Crystals that contain hafnium: volume per atom and Poisson's ratio from calculation

MACE 0.3.16 calculations at the MACE-MPA-0 level supplied the volume per atom and Poisson's ratio of the 9 crystals that contain hafnium collected here.

| crystal | volume per atom (Å³) | Poisson's ratio |
|---|---|---|
| Hf3Sb2S3 (P-62m) | 22.460 | 0.290 |
| Hf2SeN2 (Immm) | 17.611 | 0.288 |
| HfAl3 (I4/mmm) | 16.916 | 0.193 |
| Hf2Ti4TaNbO16 (Imm2) | 11.661 | 0.303 |
| Hf2Mo2CN3 (P3m1) | 11.337 | 0.315 |
| Hf3VCN3 (Amm2) | 11.198 | 0.262 |
| HfNbSi2O8 (I-4m2) | 10.984 | 0.309 |
| ZrHf2NbO8 (R3m) | 10.938 | 0.337 |
| ZrHfSiGeO8 (I-4) | 10.415 | 0.317 |

As a rule, though not without exceptions, the volume per atom is smaller where the Poisson's ratio is higher. Hf3Sb2S3 and HfAl3 do not fit the pattern. The Poisson's ratio of Hf3Sb2S3, 0.290, is higher than that of HfAl3, 0.193, but its volume per atom is larger: 22.460 Å³ versus 16.916 Å³. Hf2Ti4TaNbO16 and Hf3VCN3 likewise do not follow the rule. The Poisson's ratio of Hf2Ti4TaNbO16 is 0.303 and thus higher than that of Hf3VCN3 at 0.262, whereas the volume per atom of Hf2Ti4TaNbO16, 11.661 Å³, is larger than that of Hf3VCN3, 11.198 Å³.